Table of maximum gap near the Fermi level and distance to the site's neighbours: point defects in crystals that contain carbon

Using tblite at the GFN1-xTB level, I obtained the maximum gap near the Fermi level and distance to the site's neighbours of 10 point defects in crystals that contain carbon, as listed below.

```
crystal  crystal structure                            defect  max. gap near the Fermi level (eV)  mean distance to neighbours (Å)
C                        –  F-doped, sheet, cell of 32 atoms                                0.36                            2.016
GeSiC2                 R3m        Al-doped, cell of 28 atoms                                0.66                            2.085
SiC                   R-3m                          7.14% Ga                                0.78                            2.127
Si3PbC4               P3m1        Ga-doped, cell of 32 atoms                                1.38                            2.073
Si4SnC5                R3m        As-doped, cell of 30 atoms                                1.56                            2.274
Si7SnC8              F-43m        In-doped, cell of 32 atoms                                1.77                            2.231
Si6SnC7                R3m                          5.56% Ga                                1.87                            2.062
SiGe5C6               P31m         N-doped, cell of 36 atoms                                2.00                            2.071
Si4GeC5               P3m1        Al-doped, cell of 40 atoms                                2.04                            2.073
Si5SnC6                 Cm        Ge-doped, cell of 36 atoms                                2.59                            2.031
```

The maximum gap near the Fermi level is largest for Ge-doped Si5SnC6, with 2.59 eV, and smallest for F-doped C, with 0.36 eV. In this table I find no clear relation between the distance to the site's neighbours and the maximum gap near the Fermi level. I average the maximum gap near the Fermi level separately: 1.95 eV for the 4 crystals that contain tin, and 1.20 eV for the rest.